## The transverse speed of sound, longitudinal speed of sound, minimum optical phonon frequency and Young's modulus of crystals of space group P2_1/c

What follows is a table of 14 crystals of space group P2_1/c, each given with its transverse speed of sound, longitudinal speed of sound, minimum optical phonon frequency and Young's modulus. None of these figures was measured: they come from calculations with PET-OMAD-S, carried out in UPET.

| crystal | transverse speed of sound (km/s) | longitudinal speed of sound (km/s) | min. optical phonon at Γ (cm⁻¹) | Young's modulus (GPa) |
|---|---|---|---|---|
| TaInSe2S2 | 2.43 | 4.4 | 41.3 | 102.09 |
| MgBeSe4 | 2.87 | 4.9 | 84.8 | 102.63 |
| MgBeS4 | 4.21 | 7.1 | 95.6 | 122.30 |
| MgBeTe4 | 2.26 | 3.9 | 54.6 | 76.28 |
| Pt2SiGe | 2.11 | 4.4 | 11.5 | 157.46 |
| PdPtTe4 | 1.45 | 3.5 | 46.2 | 55.68 |
| PdSeS | 1.81 | 3.3 | 22.3 | 49.56 |
| LiScTe4 | 1.73 | 3.1 | 23.0 | 42.77 |
| Pt5S4 | 2.18 | 4.4 | 51.8 | 158.23 |
| OsP4 | 3.85 | 6.6 | 142.0 | 251.16 |
| TiO2 | 4.64 | 8.5 | 136.6 | 256.47 |
| RuAsS | 3.74 | 6.3 | 133.6 | 248.96 |
| Pt5Te4 | 1.65 | 3.7 | 45.0 | 95.80 |
| Ca2ZrSnS6 | 2.86 | 5.4 | 31.9 | 78.90 |

A higher transverse speed of sound usually goes along with a higher minimum optical phonon frequency, although the pattern is not strict. The trend fails for Pt2SiGe against PdPtTe4: Pt2SiGe leads in transverse speed of sound (2.11 km/s against 1.45 km/s), but its minimum optical phonon frequency is lower (11.5 cm⁻¹ against 46.2 cm⁻¹).